The following table contains 10 point defects in crystals that contain oxygen. For each, the distance to the site's neighbours, change in volume per atom and substitution energy were computed with PET-OMat-S in UPET.

| crystal | crystal structure | defect | mean distance to neighbours (Å) | change in volume (%) | substitution energy (eV) |
|---|---|---|---|---|---|
| HfSiO4 | I4_1/amd | Y-doped, cell of 36 atoms | 2.301 | 2.45 | 2.12 |
| KZn2BBr2O3 | R32 | Cd-doped, cell of 63 atoms | 2.195 | 1.04 | 0.76 |
| Al2GaInO6 | Cm | Sn-doped, cell of 40 atoms | 2.090 | -0.21 | 0.45 |
| ZrGeO4 | P4/nbm | In-doped, cell of 24 atoms | 2.073 | 4.23 | 2.32 |
| SrHfO3 | I4/mcm | Ba-doped, cell of 40 atoms | 2.846 | 0.89 | 0.25 |
| BaSn2PbO6 | I-42m | Ta-doped, cell of 30 atoms | 2.015 | 0.23 | -4.55 |
| MgZn2CdO4 | Amm2 | Ga-doped, cell of 32 atoms | 1.903 | -1.88 | -1.50 |
| BaGeB2O6 | R-3 | Ga-doped, cell of 70 atoms | 2.007 | 0.46 | 0.35 |
| BaSb2O6 | P-31m | Sr-doped, cell of 54 atoms | 2.671 | -1.24 | 0.08 |
| CdSO4 | Pmn2_1 | Sb-doped, cell of 24 atoms | 2.475 | 4.41 | 2.01 |

The largest change in volume per atom in the table belongs to Sb-doped CdSO4 (4.41 %), the smallest to Ga-doped MgZn2CdO4 (-1.88 %). A larger change in volume per atom mostly goes together with a higher substitution energy in this table. Not every pair follows the trend, however. Ba-doped SrHfO3 has a larger change in volume per atom than Sn-doped Al2GaInO6, with 0.89 % compared with -0.21 %, but its substitution energy of 0.25 eV is lower than the 0.45 eV of Sn-doped Al2GaInO6.

Only neutral defects are considered, and the energies refer to exchange of atoms with the pure elements.